This table holds the density of states near the Fermi level and distance to the site's neighbours of 12 point defects in crystals that contain carbon, calculated with PBE in VASP.

\begin{tabular}{lrrrr}
\hline
crystal & crystal structure & defect & DOS within 0.4 eV of the Fermi level (states/eV per atom) & mean distance to neighbours (Å) \\
\hline
Ti3CN2 & P-3m1 & Cl-doped, cell of 24 atoms & 0.4 & 2.3920 \\
Zr4CN3 & R-3m & 16.7\% S & 0.3 & 2.6808 \\
TiNb2CN2 & I4mm & 25\% O & 0.4 & 2.2557 \\
Zr2CN & P4/mmm & B-doped, cell of 32 atoms & 0.2 & 2.3502 \\
Ca3Hf3Al2C2 & P-4m2 & 8.33\% W & 0.4 & 2.1539 \\
SiC & Cm & B-doped, cell of 30 atoms & 0.1 & 1.9127 \\
ZrTa2WC4 & Cmmm & Mo-doped, cell of 32 atoms & 0.3 & 2.2208 \\
HfC & rock salt & P-doped, cell of 32 atoms & 0.2 & 2.4620 \\
ScVC2 & R-3m & 25\% Ti & 0.3 & 2.2080 \\
Ta2Nb4C3 & P-3m1 & 25\% Mn & 0.5 & 2.0011 \\
Si4C & C2/m & 4.17\% P & 0.3 & 1.8271 \\
Ta3CN2 & P-6m2 & Sb-doped, cell of 24 atoms & 0.4 & 2.4135 \\
\hline
\end{tabular}

Zr4CN3 with 16.7% S has the largest distance to the site's neighbours in the table, 2.6808 Å, and Si4C with 4.17% P has the smallest distance to the site's neighbours, 1.8271 Å. The density of states near the Fermi level and the distance to the site's neighbours do not appear to be related in any clear way here. The 5 crystals that contain nitrogen have a mean distance to the site's neighbours of 2.4184 Å, the others one of 2.1122 Å.